Change in volume per atom, substitution energy and distance to the site's neighbours in point defects in crystals that contain gallium

Calculations with r2SCAN in the unnamed plane-wave code gave the change in volume per atom, substitution energy and distance to the site's neighbours of 7 point defects in crystals that contain gallium. The table shows the results.

```
crystal      crystal structure                      defect  change in volume (%)  substitution energy (eV)  mean distance to neighbours (Å)
AlGaInAs3                   Cm  Sn-doped, cell of 36 atoms                   1.9                       1.6                           2.6533
GaInSb2                   P3m1  Zn-doped, cell of 36 atoms                  −1.8                       0.3                           2.6248
GaIn4Sb3As2                 Cm  Zn-doped, cell of 30 atoms                  −2.2                       0.4                           2.5899
GaCuHg2Se4                 I-4  Zn-doped, cell of 40 atoms                  −0.3                       0.4                           2.4491
Ga2SbAs                    R3m   P-doped, cell of 28 atoms                  −0.8                       0.1                           2.4344
AlGa8Ni6                   R-3  Ge-doped, cell of 30 atoms                   0.0                       0.5                           2.3909
Sc3Ga2InN6                  Cm   C-doped, cell of 24 atoms                   1.1                       4.0                           2.2393
```

C-doped Sc3Ga2InN6 has the highest substitution energy in the table, 4.0 eV. P-doped Ga2SbAs has the lowest, 0.1 eV. The substitution energy tends to follow the change in volume per atom. When the change in volume per atom is larger, the substitution energy is mostly higher.

P-doped Ga2SbAs and Zn-doped GaIn4Sb3As2 break the pattern. The change in volume per atom is −0.8 % for P-doped Ga2SbAs and −2.2 % for Zn-doped GaIn4Sb3As2. The substitution energy is 0.1 eV for P-doped Ga2SbAs and 0.4 eV for Zn-doped GaIn4Sb3As2, so that of P-doped Ga2SbAs is lower. The 3 crystals that contain antimony have a mean substitution energy of 0.3 eV. The others have a mean of 1.6 eV. The energies are for neutral defects. Atoms are taken from or given to the pure elements.